For 9 films with (11-20) faces, the ionisation energy and minimum direct gap were calculated with PBE+D3, using CP2K, and are collected in the table that follows. The structures on which these results rest had been relaxed with PBEsol beforehand.

| crystal | crystal structure | film | ionisation energy (eV) | minimum direct gap (eV) |
|---|---|---|---|---|
| CaLiAlF6(11-20) | P312 | 7.5 Å | 8.59 | 6.26 |
| Zn2SeS(11-20) | P3m1 | 7.8 Å | 5.98 | 2.48 |
| MgZn3O4(11-20) | P3m1 | 8.1 Å | 5.88 | 1.67 |
| Al2AsP(11-20) | R3m | 3.9 Å | 5.82 | 2.23 |
| Mg2Zn2TeSe3(11-20) | – | 8 Å, Te at the surface | 5.81 | 2.21 |
| MgZnO2(11-20) | P3m1 | 8.2 Å | 5.73 | 2.18 |
| Ga2In3As2P3(11-20) | R3m | 4.1 Å | 5.42 | 1.91 |
| GaInSb2(11-20) | P3m1 | 6.7 Å | 4.81 | 0.95 |
| Mg2ZnO3(11-20) | P-3m1 | 4.5 Å | 4.17 | 0.39 |

The ionisation energy is highest for CaLiAlF6(11-20), which reaches 8.59 eV, and lowest for Mg2ZnO3(11-20), which has 4.17 eV. A general tendency may be observed here: the higher the ionisation energy, the larger, as a rule, the minimum direct gap. Consider, as a counterexample, MgZn3O4(11-20) and Mg2Zn2TeSe3(11-20). The ionisation energy is 5.88 eV for MgZn3O4(11-20) and 5.81 eV for Mg2Zn2TeSe3(11-20), whereas the minimum direct gap is 1.67 eV and 2.21 eV, so the minimum direct gap of MgZn3O4(11-20) is smaller despite its higher ionisation energy.